### Computed volume per atom, density and formation energy for selected crystals that contain tantalum

We calculated the volume per atom, density and formation energy for 16 crystals that contain tantalum with PBE+D3(BJ) in VASP. The results are given in the table. The mean atomic mass needed no calculation of the kind described above, since it followed from the formula alone.

```
crystal       structure  volume per atom (Å³)  density (g/cm³)  formation energy (eV/atom)  mean atomic mass (u)
TaTe2              C2/m                  25.2              9.6                      −0.362                 145.4
TaPtTe2Se2           Pm                  23.2              9.4                      −0.370                 131.5
TaReSe4           P-6m2                  20.3              9.3                      −0.471                 113.8
TaSbI              P3m1                  25.7              9.3                      −0.019                 143.2
Ta2W2Se3S5         P3m1                  19.0              8.2                      −0.909                  93.9
Zr2HfTaTe8         P2/m                  27.5              7.9                      −0.713                 130.2
Ta2W2SeS7          P3m1                  18.4              7.8                      −0.994                  86.1
TaWS4              P2/m                  17.8              7.7                      −0.900                  82.2
ZrTaTe3S             Pm                  25.3              7.5                      −0.765                 114.5
Ta2PbS6            C2/m                  19.8              7.1                      −0.868                  84.6
ZrTaGe2O8          Pmm2                  10.8              7.0                      −2.205                  45.5
TaMoSeS3          P-6m2                  18.7              6.7                      −0.962                  75.3
Ti3TaSe8          P-3m1                  20.6              6.4                      −1.040                  79.7
TaSnSe2S2            Pm                  23.1              6.2                      −0.658                  87.0
YTaSe3S3             Pm                  21.2              5.9                      −0.989                  75.4
Zr2TaSnSe3S5       P3m1                  21.8              5.6                      −0.969                  73.3
```

Reading down the column, we found the highest density for TaTe2 (9.6 g/cm³) and the lowest density for Zr2TaSnSe3S5 (5.6 g/cm³). The table showed a tendency for the density to be higher in crystals whose mean atomic mass was higher.

For TaSnSe2S2 compared with TaWS4, the tendency was reversed. The mean atomic mass was 87.0 u against 82.2 u, while the density was 6.2 g/cm³ against 7.7 g/cm³, so TaSnSe2S2 had the higher mean atomic mass and still the lower density. Although the atoms of TaSnSe2S2 were heavier on average, TaSnSe2S2 had the lower density. This followed from the volume per atom, 23.1 Å³ for TaSnSe2S2 and 17.8 Å³ for TaWS4. Density is mean atomic mass over volume per atom, and the difference in volume outweighed the difference in mass. We also recorded an exception for YTaSe3S3 against ZrTaGe2O8. With mean atomic mass values of 75.4 u and 45.5 u, YTaSe3S3 was the one with the higher mean atomic mass, but its density (5.9 g/cm³) was lower than that of ZrTaGe2O8 (7.0 g/cm³). We found YTaSe3S3 to be less dense than ZrTaGe2O8 even though its atoms were heavier. Its volume per atom was 21.2 Å³, compared with 10.8 Å³ for ZrTaGe2O8. Because density is the mean atomic mass divided by this volume, the larger volume of YTaSe3S3 accounted for the result.